I calculated the minimum direct gap, ionisation energy and surface energy relative to the bulk and H2 of 9 films with (11-20) faces that contain germanium with r2SCAN, running the unnamed code, and set out the values in the table below.

| crystal | crystal structure | film | minimum direct gap (eV) | ionisation energy (eV) | surface energy against bulk and H2 (J/m²) |
|---|---|---|---|---|---|
| Si2GeSn(11-20) | P3m1 | 4.1 Å, H-capped | 3.38 | 5.615 | 0.207 |
| Ge3Sn(11-20) | P3m1 | 4.2 Å, H-capped | 3.15 | 5.506 | 0.320 |
| Si2Ge3Sn(11-20) | P3m1 | 4.1 Å, H-capped | 2.30 | 5.121 | 0.218 |
| GeSn3(11-20) | P3m1 | 6.8 Å, H-capped | 1.70 | 5.106 | 0.414 |
| SiGe3Sn2(11-20) | P3m1 | 4.2 Å, H-capped | 2.21 | 5.083 | 0.289 |
| SiGe(11-20) | P-6m2 | 11.7 Å, H-capped | 1.82 | 4.604 | 0.241 |
| Ge2Sn(11-20) | P3m1 | 8.5 Å, H-capped | 1.14 | 4.588 | 0.349 |
| GeSn(11-20) | P3m1 | 8.6 Å, H-capped | 0.76 | 4.584 | 0.300 |
| Si3Ge(11-20) | P3m1 | 15.6 Å, H-capped | 1.42 | 4.536 | 0.194 |

- The minimum direct gap ranges from 0.76 eV for GeSn(11-20) to 3.38 eV for Si2GeSn(11-20).
- I find that minimum direct gap and ionisation energy tend to rise together: where the minimum direct gap is larger, the ionisation energy is usually higher as well.
- Consider SiGe3Sn2(11-20) and GeSn3(11-20). The minimum direct gap is 2.21 eV for SiGe3Sn2(11-20) and 1.70 eV for GeSn3(11-20), so SiGe3Sn2(11-20) has the larger minimum direct gap. Its ionisation energy, however, is lower: 5.083 eV, as against 5.106 eV.